Calculated elastic constant C13 and density of crystals of space group P4/nmm

The table below lists the elastic constant C13 and density of 15 crystals of space group P4/nmm, calculated with PBEsol in the unnamed code.

| crystal | C13 (GPa) | density (g/cm³) |
|---|---|---|
| NaSnP | 34.55 | 3.641 |
| Na2Ag2TeSe | 26.86 | 5.633 |
| LaNiBP | 49.86 | 6.212 |
| BaCuTe2 | 20.34 | 6.442 |
| TiNbN2 | 136.34 | 7.048 |
| HfSiS | 83.17 | 8.163 |
| HfTiSi | 92.93 | 8.418 |
| ThCu2Si2 | 118.41 | 8.509 |
| ThSO | 109.14 | 8.965 |
| ThSbTe | 51.22 | 9.228 |
| PaSb2 | 55.05 | 9.985 |
| ThAl2Au2 | 109.31 | 11.432 |
| TaNbN | 188.21 | 12.397 |
| TaRuGe | 170.05 | 12.570 |
| VWN | 172.66 | 12.666 |

Of the crystals listed, TaNbN has the highest elastic constant C13 (188.21 GPa) and BaCuTe2 the lowest (20.34 GPa). Crystals with a higher elastic constant C13 generally have a higher density as well, although the trend is not without exceptions. Compare TiNbN2 with PaSb2: the former has the higher elastic constant C13, at 136.34 GPa against 55.05 GPa, but its density of 7.048 g/cm³ is lower than the 9.985 g/cm³ of PaSb2. HfTiSi and ThSbTe provide a further counter-example. The elastic constant C13 is higher for HfTiSi than for ThSbTe, at 92.93 GPa and 51.22 GPa respectively, whereas the density of HfTiSi (8.418 g/cm³) is lower than that of ThSbTe (9.228 g/cm³). The mean elastic constant C13 is 165.74 GPa among the 3 crystals that contain nitrogen and 76.74 GPa among the rest.